The maximum shift of a host atom and defect formation energy of 18 point defects in crystals that contain bismuth were calculated with PET-OMat-S in UPET 0.3.1, and the results are collected in the following table.

| crystal | crystal structure | defect | max. shift of a host atom (Å) | defect formation energy (eV) |
|---|---|---|---|---|
| Al5BiSb4 | I-4m2 | Bi interstitial, cell of 51 atoms | 2.19 | 2.8 |
| Bi4BrCl3O4 | Amm2 | Bi interstitial, cell of 25 atoms | 1.52 | 2.9 |
| LiBiO3 | R-3 | Bi vacancy, cell of 39 atoms | 0.73 | 9.2 |
| BiSb3Se6 | – | Se vacancy (site 4 of 6), sheet, cell of 19 atoms | 0.39 | 1.8 |
| In3BiO6 | R3 | In vacancy (site 1 of 3), cell of 29 atoms | 0.39 | 5.4 |
| TlBiS2 | R-3m | Bi vacancy, +1.5% biaxial strain in the (0001) plane, cell of 27 atoms | 0.32 | 3.3 |
| Li3YBi2 | P-3m1 | Y vacancy, cell of 35 atoms | 0.28 | 3.1 |
| SrBi2O6 | P-31m | Sr-on-Bi antisite, cell of 27 atoms | 0.27 | 2.1 |
| KBiS2 | R-3m | Cu interstitial, cell of 29 atoms | 0.25 | 1.1 |
| KBi2 | cubic Laves | K vacancy, cell of 23 atoms | 0.24 | 0.3 |
| YNiBi | half-Heusler | Y interstitial, cell of 25 atoms | 0.21 | 2.4 |
| Pd2BiSb | P-6m2 | Sb-on-Pd antisite, cell of 32 atoms | 0.20 | 1.5 |
| BiSb3Te6 | – | Te vacancy (site 6 of 6), sheet, cell of 19 atoms | 0.16 | 1.3 |
| InBiO3 | R32 | In-on-Bi antisite, cell of 30 atoms | 0.16 | -1.0 |
| Li6BiSb | R-3m | Sb vacancy, −0.5% biaxial strain in the (0001) plane, cell of 31 atoms | 0.16 | 3.2 |
| Mn6SnBi | P-6m2 | Mn vacancy (12-fold site), cell of 23 atoms | 0.12 | 1.0 |
| LaNiBi | half-Heusler | Ni interstitial, cell of 25 atoms | 0.06 | 1.3 |
| Ga2BiSe4 | P4/nnc | Ga interstitial, cell of 29 atoms | 0.03 | 0.2 |

Of all the crystals in the table, the Bi interstitial in Al5BiSb4 has the largest maximum shift of a host atom, 2.19 Å, and the Ga interstitial in Ga2BiSe4 the smallest, 0.03 Å. If we order the crystals by defect formation energy, the maximum shift of a host atom mostly increases along the list, so a higher defect formation energy tends to come with a larger maximum shift of a host atom. The Sb vacancy in Li6BiSb and the Se vacancy in BiSb3Se6 go against this tendency. The Sb vacancy in Li6BiSb has the higher defect formation energy (3.2 eV against 1.8 eV), yet its maximum shift of a host atom is smaller: 0.16 Å against 0.39 Å.

The defect energies are for neutral defects, with atoms exchanged with the pure elements.